**Mean nearest-neighbour distance and surface energy across films with (001) faces, as calculated**

The table below lists the mean nearest-neighbour distance and surface energy of 10 films with (001) faces, all calculated with SevenNet-l3i5 in SevenNet 0.13.0.

```
crystal      crystal structure    film  mean nearest-neighbour distance (Å)  surface energy (J/m²)
S(001)                    Cmmm  10.3 Å                                2.365                  -0.29
SrO(001)             rock salt   7.7 Å                                2.549                   0.54
ScGaO3(001)               C2/m   5.9 Å                                1.876                   1.14
PtSi(001)                 Pnma   6.0 Å                                2.457                   1.25
ZrN(001)             rock salt  11.5 Å                                2.243                   1.29
Ti2N(001)             I4_1/amd   4.4 Å                                2.037                   1.39
NbC(001)             rock salt  13.4 Å                                2.180                   1.57
MoSi2(001)              I4/mmm  11.7 Å                                2.630                   1.68
Hf2Au(001)              I4/mmm  11.6 Å                                2.921                   2.00
HfTiN2(001)               Pmmn  12.5 Å                                2.148                   2.41
```

At the top stands Hf2Au(001), whose mean nearest-neighbour distance of 2.921 Å is the largest in the table. At the other end lies ScGaO3(001), at 1.876 Å. Knowing the mean nearest-neighbour distance of a crystal here says little about its surface energy.